Calculated elastic constant C12, Debye temperature, Poisson's ratio and longitudinal speed of sound of crystals of space group P3m1

For this exercise, the elastic constant C12, Debye temperature, Poisson's ratio and longitudinal speed of sound of 11 crystals of space group P3m1 were calculated with PET-MAD-S 1.6+D3(BJ), using UPET, and collected in the table below.

| crystal | C12 (GPa) | elastic Debye temperature (K) | Poisson's ratio | longitudinal speed of sound (km/s) |
|---|---|---|---|---|
| AlGa2Sb3 | 33.57 | 250.20 | 0.2758 | 4.1 |
| CdHgSeS | 45.34 | 167.31 | 0.3756 | 3.4 |
| Mg3Se2S | 38.79 | 284.79 | 0.3426 | 5.1 |
| Hg2TeS | 39.18 | 140.53 | 0.3720 | 2.9 |
| In2CS | 54.73 | 291.49 | 0.3169 | 4.6 |
| GaInSb2 | 31.50 | 219.37 | 0.2733 | 3.7 |
| GaBPN | 77.46 | 730.81 | 0.2196 | 8.4 |
| CsRbTiF6 | 24.93 | 264.37 | 0.2664 | 3.6 |
| GaAlN2 | 128.43 | 742.88 | 0.2510 | 8.6 |
| Al2CS | 61.25 | 662.82 | 0.2273 | 8.4 |
| Ga7InSb8 | 33.24 | 243.28 | 0.2588 | 4.0 |

Reading down the column, we found the highest elastic constant C12 for GaAlN2 (128.43 GPa) and the lowest elastic constant C12 for CsRbTiF6 (24.93 GPa). As a rule, though not without exceptions, the crystals with the higher elastic constant C12 were also those with the higher longitudinal speed of sound.

This did not hold for CdHgSeS and AlGa2Sb3. Although the elastic constant C12 was higher for CdHgSeS (45.34 GPa) than for AlGa2Sb3 (33.57 GPa), the longitudinal speed of sound of CdHgSeS (3.4 km/s) was lower than that of AlGa2Sb3 (4.1 km/s). Averaged over the 3 crystals that contain aluminium, the elastic constant C12 was 74.42 GPa. The remaining crystals averaged 43.15 GPa.